Below are 7 crystals of space group I4/mmm that contain fluorine. For each one the band gap, effective electron mass and formation energy were calculated with PBEsol, using VASP.

```
crystal   band gap (eV)  electron mass (mₑ)  formation energy (eV/atom)
K2CaF4            5.957                0.57                      -3.226
K2HgF4            1.832                0.68                      -2.161
Al2Cl5F           0.831                0.25                      -1.606
Na2Li3F5          6.973                0.78                      -2.821
Cs2MnF4           2.554                0.43                      -2.601
Bi2Cl5F           1.209                0.16                      -1.168
K2MgH2F2          4.543                0.68                      -1.712
```

Na2Li3F5 has the largest effective electron mass in the table, 0.78 mₑ. The smallest effective electron mass belongs to Bi2Cl5F, with 0.16 mₑ. Sort the crystals by band gap. The effective electron mass then mostly grows as well. So a larger band gap tends to mean a larger effective electron mass. The trend fails for K2CaF4 and K2HgF4. Their band gap values are 5.957 eV and 1.832 eV. Their effective electron mass values are 0.57 mₑ and 0.68 mₑ. The effective electron mass of K2CaF4 is smaller, although its band gap is larger. Take the 3 crystals that contain potassium. Their effective electron mass is 0.64 mₑ on average. The remaining crystals average 0.41 mₑ.